The following data cover 10 crystals of space group P312. Their elastic constant C13 and lattice parameter c were calculated with PBE, using VASP.

| crystal | C13 (GPa) | c (Å) |
|---|---|---|
| NaCaLaI6 | 12.77 | 7.171 |
| NaCaLaBr6 | 15.98 | 6.584 |
| NaCaLaCl6 | 19.41 | 6.181 |
| KAuSeO6 | 18.88 | 6.109 |
| BaNbAsO6 | 47.31 | 5.750 |
| TaPbAsO6 | 53.93 | 5.434 |
| SrNbAsO6 | 48.72 | 5.396 |
| BaGaAgF6 | 37.40 | 5.345 |
| CaNbAsO6 | 51.15 | 5.065 |
| CdMoSnO6 | 58.75 | 4.852 |

The values of elastic constant C13 span the interval between NaCaLaI6, with 12.77 GPa, and CdMoSnO6, with 58.75 GPa. Where the lattice parameter c is larger, the elastic constant C13 is generally lower. The tendency does not hold for TaPbAsO6 and BaGaAgF6. Here the crystal with the larger lattice parameter c, TaPbAsO6 (5.434 Å against 5.345 Å), has the higher elastic constant C13 (53.93 GPa against 37.40 GPa). Down the group the elastic constant C13 decreases without interruption (NaCaLaCl6 19.41 GPa, NaCaLaBr6 15.98 GPa, NaCaLaI6 12.77 GPa). The mean elastic constant C13 is 16.05 GPa for the 3 crystals that contain sodium and 45.16 GPa for the remainder.